Table of distance to the site's neighbours, density of states near the Fermi level and change in volume per atom: point defects in crystals that contain carbon

Using the unnamed code, the distance to the site's neighbours, density of states near the Fermi level and change in volume per atom of 8 point defects in crystals that contain carbon were calculated with PBEsol. The results are set out in the table below.

| crystal | crystal structure | defect | mean distance to neighbours (Å) | DOS within 0.4 eV of the Fermi level (states/eV per atom) | change in volume (%) |
|---|---|---|---|---|---|
| Ta4AlC3 | P6_3/mmc | 25% Hg | 3.06 | 0.28 | 0.873 |
| WC | Immm | Ge-doped, −1.5% biaxial strain in the (110) plane, cell of 32 atoms | 2.44 | 0.47 | 3.517 |
| TiNbCN | R3m | 14.3% Cl | 2.46 | 0.41 | 3.716 |
| HfTi3CN3 | R3m | Nb-doped, +4.5% biaxial strain in the (0001) plane, cell of 32 atoms | 2.22 | 0.37 | 0.348 |
| MnCoTeC | Pmn2_1 | N-doped, cell of 32 atoms | 1.93 | 0.62 | −0.226 |
| TaWC | P3m1 | B-doped, cell of 27 atoms | 2.17 | 0.34 | 0.450 |
| Zr2CS | P6_3/mmc | P-doped, cell of 32 atoms | 2.65 | 0.21 | 0.238 |
| TiTa3C4 | Pm-3m | Cl-doped, cell of 32 atoms | 2.46 | 0.30 | 3.515 |

There is a tendency for density of states near the Fermi level and distance to the site's neighbours to run in opposite directions: a higher density of states near the Fermi level generally comes with a smaller distance to the site's neighbours. Not every pair fits, however. For Ge-doped WC and B-doped TaWC the density of states near the Fermi level is 0.47 states/eV per atom and 0.34 states/eV per atom, and the distance to the site's neighbours is 2.44 Å and 2.17 Å, so the higher density of states near the Fermi level here goes with the larger distance to the site's neighbours. The highest density of states near the Fermi level in the table belongs to N-doped MnCoTeC, at 0.62 states/eV per atom, and the lowest to P-doped Zr2CS, at 0.21 states/eV per atom.